Scope: 10 films with (11-20) faces. Quantities: band gap and mean nearest-neighbour distance. All were calculated with r2SCAN in the unnamed plane-wave code.

| crystal | crystal structure | film | band gap (eV) | mean nearest-neighbour distance (Å) |
|---|---|---|---|---|
| Ga2CO(11-20) | R3m | 9.9 Å | 0.21 | 1.9020 |
| LiNbO2(11-20) | P6_3/mmc | 7.2 Å | 0.55 | 1.9830 |
| SrBi2O6(11-20) | P-31m | 5.6 Å | 1.41 | 2.0767 |
| ZrNbN2(11-20) | P-6m2 | 9.2 Å | 0.00 | 2.1409 |
| KNaY2F8(11-20) | – | 8 Å, Na at the surface | 7.29 | 2.2250 |
| AlP(11-20) | wurtzite | 17.4 Å | 2.20 | 2.3465 |
| InHgPSe(11-20) | R3m | 10.5 Å | 1.08 | 2.5250 |
| AuPt(11-20) | WC type | 12.5 Å | 0.00 | 2.7023 |
| AuPdSnPb(11-20) | – | 8 Å, Pb at the surface | 0.00 | 2.7343 |
| MgCdTe2(11-20) | P3m1 | 4.6 Å | 3.07 | 2.7409 |

The mean nearest-neighbour distance ranges from 1.9020 Å for Ga2CO(11-20) to 2.7409 Å for MgCdTe2(11-20). There is no clear trend between the mean nearest-neighbour distance and the band gap here. The mean nearest-neighbour distance of AuPdSnPb(11-20) is 2.7343 Å, close to the 2.7409 Å of MgCdTe2(11-20). The band gap is not close: 0.00 eV for AuPdSnPb(11-20), 3.07 eV for MgCdTe2(11-20).